Using the unnamed code with HSE03, the density, density of states near the Fermi level and mean nearest-neighbour distance were computed for 14 crystals that contain aluminium. The table below summarises the results. The column of mean atomic mass followed from the formula alone and was not part of the calculated results.

```
crystal            density (g/cm³)  DOS within 0.2 eV of the Fermi level (states/eV per atom)  mean nearest-neighbour distance (Å)  mean atomic mass (u)
AlPt (CsCl type)             12.78                                                        0.3                                 2.66                 111.0
AlWSe4 (Cmmm)                 6.51                                                        0.5                                 2.47                  87.8
Al2Ir (P-62m)                 9.46                                                        0.2                                 2.57                  82.1
Al2Pd (P-62m)                 5.88                                                        0.3                                 2.60                  53.5
Al3Ni2Rh (P-3m1)              6.76                                                        0.4                                 2.51                  50.2
Al3Ni2Ru (P-3m1)              6.75                                                        0.4                                 2.50                  49.9
MnAlNi2 (Heusler)             6.61                                                        0.3                                 2.53                  49.8
AlWO4 (Cmmm)                  7.72                                                        0.1                                 1.90                  45.8
Al3CoNi2 (P-3m1)              6.15                                                        0.5                                 2.44                  42.9
AlNi (CsCl type)              6.04                                                        0.3                                 2.48                  42.8
TiAl3Ni2 (P-3m1)              5.08                                                        0.4                                 2.50                  41.0
Al2Ni (P-62m)                 4.70                                                        0.3                                 2.48                  37.6
TiAl (P4/mmm)                 3.87                                                        0.6                                 2.80                  37.4
Ti2AlC (P6_3/mmc)             4.08                                                        0.3                                 2.29                  33.7
```

The highest density in the table was that of AlPt (12.78 g/cm³), and the lowest was that of TiAl (3.87 g/cm³). A higher mean atomic mass was usually found in the crystals whose density was higher. This tendency did not hold for AlWO4 and AlWSe4. Although AlWO4 had the higher density (7.72 g/cm³ against 6.51 g/cm³), its mean atomic mass of 45.8 u was lower than the 87.8 u of AlWSe4. Since density is the mean atomic mass divided by the volume per atom, the larger volume per atom of AlWSe4 (22.4 Å³, compared with 9.9 Å³ for AlWO4) accounted for its lower density, although its atoms were heavier.